## Crystals of four elements: mean nearest-neighbour distance and degree of spin polarisation near the Fermi level

Here we have 8 crystals of four elements, and for each one the table lists the mean nearest-neighbour distance and degree of spin polarisation near the Fermi level, which we calculated with LDA in VASP 6.6.1.

| crystal | mean nearest-neighbour distance (Å) | degree of spin polarisation (%) |
|---|---|---|
| HfTiFe2O6 (R3) | 1.94 | 85.74 |
| SrZrFe2O6 (P4/mmm) | 1.98 | 57.47 |
| Li2InFeO4 (I-4m2) | 2.00 | 74.80 |
| HfTiVO6 (P3m1) | 2.02 | 100.00 |
| Mn2NiAuO4 (Pmmm) | 2.02 | 18.84 |
| FeCoPb2O6 (Fm-3m) | 2.03 | 13.39 |
| Nb2CrCN2 (P-3m1) | 2.12 | 9.70 |
| CoRuSiGe (Pmn2_1) | 2.34 | 6.77 |

Now compare degree of spin polarisation near the Fermi level with mean nearest-neighbour distance: crystals with a higher degree of spin polarisation near the Fermi level mostly have a smaller mean nearest-neighbour distance. Against the trend, HfTiVO6 has a higher degree of spin polarisation near the Fermi level than SrZrFe2O6, 100.00 % against 57.47 %, and a mean nearest-neighbour distance that is larger, 2.02 Å against 1.98 Å. Among these crystals, CoRuSiGe has the largest mean nearest-neighbour distance, 2.34 Å, while HfTiFe2O6 has the smallest, 1.94 Å.